## Results table: work function and density of states near the Fermi level of films with (001) faces

Below are 8 films with (001) faces with their work function and density of states near the Fermi level, as calculated using CP2K with LDA. All geometries come from an earlier relaxation with r2SCAN.

| crystal | crystal structure | film | work function (eV) | DOS within 0.2 eV of the Fermi level (states/eV per atom) |
|---|---|---|---|---|
| In(001) | I-43d | 3.9 Å | 4.471 | 1.1 |
| CrMoSi2(001) | P2_1 | 9.4 Å | 4.396 | 0.7 |
| Zr2Cu(001) | I4/mmm | 11.0 Å | 4.280 | 1.6 |
| ZrC(001) | rock salt | 7.0 Å | 4.257 | 0.2 |
| ZrTi2N3(001) | Immm | 13.8 Å | 3.680 | 0.4 |
| CaAg(001) | Cmcm | 9.1 Å | 3.340 | 0.6 |
| YSe(001) | rock salt | 11.4 Å | 3.257 | 0.5 |
| Y(001) | fcc | 5.0 Å | 2.924 | 3.0 |

Sorting by density of states near the Fermi level does not bring the work functions into any recognisable pattern. At the top of the work function range sits In(001) with 4.471 eV. At the bottom is Y(001) with 2.924 eV.